### Computed volume per atom, elastic constant C33, density and formation energy across a set of crystals that contain cadmium

Using MACE 0.3.16, the volume per atom, elastic constant C33, density and formation energy of the 15 crystals that contain cadmium collected in this table were computed with MACE-MPA-0.

```
crystal              volume per atom (Å³)  C33 (GPa)  density (g/cm³)  formation energy (eV/atom)
Mg4CdO5 (R-3m)                     10.415      293.7              4.6                      -2.466
Mg2ZnCdO4 (P4/mmm)                 11.032      215.3              5.5                      -1.959
Mn2CdFe4Pb (R-3m)                  14.454      209.2              9.4                       0.432
Zn5Cd2O7 (R3m)                     13.615      198.3              5.8                      -1.411
CdSnO3 (R32)                       13.371      186.4              6.9                      -1.548
Zn4CdSeS4 (R3m)                    22.061      119.4              4.4                      -0.741
TiCdTeO2 (P4/mmm)                  18.040      115.7              5.9                      -1.518
CdZnS2 (P3m1)                      23.142      113.1              4.3                      -0.701
Y4CdAgHg2 (R-3m)                   25.578      110.4              7.9                      -0.435
Mg2CdSnSe4 (P4/mmm)                23.547       92.5              5.3                      -0.803
EuZnCdP2 (P3m1)                    21.727       86.5              6.0                      -0.657
Cd2Hg2SeS3 (R3m)                   27.666       79.1              6.0                      -0.389
In2CdSnO6 (P-6m2)                  14.439       71.5              6.4                      -1.445
Cd2SeO (P-4m2)                     22.197       52.2              6.0                      -0.821
RbKCd2O3 (R-3m)                    30.346       23.9              3.1                      -0.886
```

Moving to entries with a larger volume per atom, one usually finds that the elastic constant C33 is lower. This does not hold for CdZnS2 compared with In2CdSnO6. With a larger volume per atom, 23.142 Å³ versus 14.439 Å³, CdZnS2 nonetheless has a higher elastic constant C33, 113.1 GPa versus 71.5 GPa. On average, crystals that contain magnesium (3 of them) show an elastic constant C33 of 200.5 GPa, and the others one of 113.8 GPa. With 293.7 GPa, Mg4CdO5 shows the highest elastic constant C33 in the table, while the lowest elastic constant C33, 23.9 GPa, belongs to RbKCd2O3. The crystals Mn2CdFe4Pb and In2CdSnO6 have almost the same volume per atom, 14.454 Å³ and 14.439 Å³, but clearly different values of elastic constant C33, 209.2 GPa and 71.5 GPa.